Crystals of space group I4/mmm that contain chromium: calculated minimum optical phonon frequency, maximum zone-centre phonon frequency without LO shift and formation energy

For 15 crystals of space group I4/mmm that contain chromium I calculated the minimum optical phonon frequency, maximum zone-centre phonon frequency without LO shift and formation energy with PET-OMat-S in UPET. The results are in the table that follows.

| crystal | min. optical phonon at Γ (cm⁻¹) | max. phonon at Γ, no LO shift (cm⁻¹) | formation energy (eV/atom) |
|---|---|---|---|
| Hf8Cr | −43.3 | 180.4 | 0.1774 |
| CrCo2 | 180.0 | 274.7 | 0.0925 |
| Nb8Cr | 99.5 | 203.4 | 0.0444 |
| V8Cr | 146.0 | 244.1 | −0.0152 |
| Nb2Cr2C3 | 109.7 | 735.2 | −0.0933 |
| TiCr2Ga5 | 100.6 | 246.6 | −0.1033 |
| GdCr2Ge2 | −61.1 | 291.1 | −0.3293 |
| Cr4N3 | −46.9 | 610.2 | −0.4120 |
| ThCr2Si2 | 144.7 | 373.4 | −0.4427 |
| Nb2CrN3 | −144.9 | 547.6 | −0.7683 |
| Nb4CrN5 | −152.3 | 568.0 | −0.8555 |
| HfCr2N3 | 58.8 | 624.5 | −0.8904 |
| ZrHf2Cr2N5 | −70.2 | 611.6 | −1.2387 |
| Ti2CrN3 | 109.5 | 585.5 | −1.3361 |
| Hf2CrN3 | 107.1 | 669.9 | −1.3680 |

The formation energy ranges from −1.3680 eV/atom for Hf2CrN3 to 0.1774 eV/atom for Hf8Cr. In general, a higher maximum zone-centre phonon frequency without LO shift goes with a lower formation energy in this set, with some exceptions. One exception is Nb2Cr2C3: its maximum zone-centre phonon frequency without LO shift is higher than that of Nb4CrN5 (735.2 cm⁻¹ against 568.0 cm⁻¹), yet its formation energy is higher (−0.0933 eV/atom against −0.8555 eV/atom). In the phonon table below, I list imaginary frequencies as negative numbers. Any negative entry means the structure is not stable in this form.